**Results for crystals that contain nickel: maximum atomic spin moment, mean nearest-neighbour distance and formation energy**

The following table holds maximum atomic spin moment, mean nearest-neighbour distance and formation energy of 12 crystals that contain nickel, as computed with PBEsol in the unnamed code.

| crystal | max. spin moment of an atom (μB) | mean nearest-neighbour distance (Å) | formation energy (eV/atom) |
|---|---|---|---|
| MnFe2Co2Ni7 (P2/m) | 2.841 | 2.44 | -0.0569 |
| NiPd (C2/m) | 0.815 | 2.51 | 0.0392 |
| NiPt2Ir2 (C2/m) | 0.211 | 2.61 | 0.0732 |
| Ni3Pd4 (R-3m) | 0.908 | 2.53 | 0.0613 |
| MnFe2NiB2 (Fmm2) | 1.938 | 2.12 | -0.3536 |
| CoNi3Pd4 (R3m) | 1.941 | 2.54 | 0.0790 |
| V5Ni4Pt4Ge3 (Pm) | 0.337 | 2.48 | -0.3343 |
| Ba6Ni5O15 (R32) | 1.510 | 2.02 | -1.8357 |
| Ni2Ag3 (C2/m) | 0.252 | 2.53 | 0.1903 |
| Ba2CrNiO6 (P4/mmm) | 0.684 | 2.02 | -2.0168 |
| MnFe2Ni8Pt (Pmm2) | 3.219 | 2.47 | -0.1117 |
| CoNiPt6 (P4/mmm) | 2.034 | 2.70 | -0.0602 |

- In this table the formation energy and the maximum atomic spin moment show no clear relation.
- We split the table: 3 crystals contain manganese and average 2.666 μB for the maximum atomic spin moment, the remaining ones 0.966 μB.
- Among these crystals, MnFe2Ni8Pt shows the largest maximum atomic spin moment (3.219 μB), while NiPt2Ir2 shows the smallest (0.211 μB).